Listed here are the entropy at 298 K and maximum zone-centre phonon frequency without LO shift of 19 crystals that contain gold, as obtained from PBEsol calculations run in VASP.

```
crystal                entropy at 298 K (J/(K·mol of atoms))  max. phonon at Γ, no LO shift (cm⁻¹)
RbAuTe (P6_3/mmc)                                         53                                 117.6
HfZnAu2 (Heusler)                                         48                                 129.8
LuAu2 (I4/mmm)                                            47                                 134.7
Au2Sn (I4/mmm)                                            52                                 135.5
SrAuSb (P6_3/mmc)                                         48                                 156.2
AuSb2 (Pa-3)                                              45                                 159.9
AuPdSn (I4/mmm)                                           45                                 170.1
YAu2 (I4/mmm)                                             45                                 173.3
Au3Pd (Cu3Au type)                                        43                                 173.7
AuPt3 (Cu3Au type)                                        42                                 186.5
ZnNiAu2 (P4/mmm)                                          40                                 205.7
MgAuSn (half-Heusler)                                     39                                 211.0
CsAu3Se2 (P-3m1)                                          53                                 247.2
K2AuP (Cmcm)                                              43                                 321.2
Al2CuAu (P2/m)                                            35                                 361.2
Li2AgAu (Heusler)                                         34                                 402.9
Li3AuO (Pm-3m)                                            24                                 515.4
ScAuO2 (P6_3/mmc)                                         25                                 691.9
GaAuO2 (P6_3/mmc)                                         23                                 694.1
```

If one sorts the crystals by entropy at 298 K, the maximum zone-centre phonon frequency without LO shift mostly moves the other way: a higher entropy at 298 K tends to come with a lower maximum zone-centre phonon frequency without LO shift. Compare CsAu3Se2 with AuSb2. The entropy at 298 K of CsAu3Se2 is higher (53 J/(K·mol of atoms) against 45 J/(K·mol of atoms)), while its maximum zone-centre phonon frequency without LO shift is higher (247.2 cm⁻¹ against 159.9 cm⁻¹), contrary to the tendency. The mean entropy at 298 K is 24 J/(K·mol of atoms) for the 3 crystals that contain oxygen and 44 J/(K·mol of atoms) for all others.